Overview of formation energy, mean nearest-neighbour distance, transverse speed of sound and longitudinal speed of sound for crystals of space group Amm2

For 12 crystals of space group Amm2, the table lists formation energy, mean nearest-neighbour distance, transverse speed of sound and longitudinal speed of sound. These are calculated values, obtained with PBE in VASP 6.6.1.

```
crystal        formation energy (eV/atom)  mean nearest-neighbour distance (Å)  transverse speed of sound (km/s)  longitudinal speed of sound (km/s)
Al4AsP3                           −0.5890                                2.395                               4.1                               7.225
Zr3Ru2WSi3                        −0.8346                                2.589                               3.6                               6.287
Al4SbAs3                          −0.3768                                2.510                               3.1                               5.405
Ga4SbP3                           −0.2894                                2.421                               3.1                               5.195
BaCaTi4Pb2O12                     −2.7395                                1.991                               2.7                               4.560
Mg4TeS3                           −1.2324                                2.509                               2.6                               5.227
In4SbP3                           −0.1598                                2.617                               2.3                               4.223
AlIn3Sb2P2                        −0.1625                                2.595                               2.3                               4.178
Zn3CdO4                           −1.2896                                2.013                               2.3                               5.179
K4Ag2AsP                          −0.3831                                2.945                               1.8                               3.251
NaBSe2                            −0.4085                                2.196                               1.6                               3.238
Na4Au2SbAs                        −0.4783                                2.834                               1.5                               2.831
```

Al4AsP3 has the highest transverse speed of sound in the table, at 4.1 km/s, and Na4Au2SbAs the lowest, at 1.5 km/s. On the whole, crystals with a higher longitudinal speed of sound also have a higher transverse speed of sound, though not without exceptions. Mg4TeS3 has a higher longitudinal speed of sound than Ga4SbP3 (5.227 km/s against 5.195 km/s), but its transverse speed of sound, 2.6 km/s, is lower than that of Ga4SbP3, 3.1 km/s. Averaged over the 3 crystals that contain aluminium, the transverse speed of sound is 3.2 km/s. For the others it is 2.4 km/s.